For each of 11 films that contain caesium, the table records the surface energy, mean nearest-neighbour distance and band gap as calculated with r2SCAN in VASP.

```
crystal            crystal structure    film  surface energy (J/m²)  mean nearest-neighbour distance (Å)  band gap (eV)
CsI(001)                   rock salt   7.8 Å                  0.081                                 3.84          4.604
Cs2IBr(110)                   P4/mmm  12.4 Å                  0.145                                 3.76          4.356
CsBaI3(010)                     Pnma  10.5 Å                  0.198                                 3.47          4.182
Cs2MgCdBr6(10-10)              P-3m1   6.6 Å                  0.105                                 2.88          4.178
Cs2SnCl6(110)                  Fm-3m   3.7 Å                  0.137                                 2.69          3.684
CsGeCl3(11-20)                   R3m   7.7 Å                  0.079                                 2.57          3.601
CsICl2(10-10)                   R-3m   5.4 Å                  0.115                                 2.80          2.382
CsI3(001)                       Pnma  15.7 Å                  0.094                                 3.15          2.173
CsCrCl3(100)                    C2/m   6.2 Å                  0.137                                 2.62          0.844
CsO2(001)                     I4/mmm  10.7 Å                  0.139                                 1.88          0.000
Cs2WCl6(110)                   Fm-3m  10.7 Å                  0.134                                 2.64          0.000
```

- Although the mean nearest-neighbour distance of CsGeCl3(11-20) (2.57 Å) is close to that of CsCrCl3(100) (2.62 Å), the band gap is 3.601 eV for the one and 0.844 eV for the other.
- A larger mean nearest-neighbour distance generally goes with a larger band gap in this table, with some exceptions.
- The tendency does not hold for CsI3(001) and Cs2SnCl6(110). With a mean nearest-neighbour distance of 3.15 Å, CsI3(001) exceeds Cs2SnCl6(110) (2.69 Å), while its band gap of 2.173 eV is smaller than the 3.684 eV of Cs2SnCl6(110).